The table lists the net spin moments per atom of 16 crystals that contain iron, calculated with LDA in SIESTA. Geometries were relaxed with PBEsol before the runs reported here. The mean atomic mass is not a calculated result but follows from the formula.

```
crystal             mean atomic mass (u)  net moment per atom (μB)
Fe4Co3Ni (P4/mmm)                  57.36                      2.06
Fe2CoPt (Pmmm)                     91.43                      1.77
Fe2Co2Ni (R3m)                     57.65                      1.64
AlFe3 (Fm-3m)                      48.63                      1.44
FeAg (P4/mmm)                      81.86                      1.41
Fe6SiGeB (P-6)                     49.62                      1.35
MnFe2Ni5 (C222)                    57.51                      1.34
MnGaFeAs (P2_1)                    63.86                      0.74
Fe2CoO4 (spinel)                   33.52                      0.71
MnFeCo6 (P4/mmm)                   58.05                      0.66
LiFePO4 (Pnma)                     22.54                      0.57
SrCaTaFeO6 (F-43m)                 46.05                      0.42
Sr2FeSnO6 (P4/mmm)                 44.58                      0.35
TiVFe2 (P4/mmm)                    52.62                      0.12
BaFe2S4 (P6_322)                   53.89                      0.00
FeRh2Te4 (P-1)                    110.29                      0.00
```

For these crystals, knowing the mean atomic mass says little about the net spin moment per atom.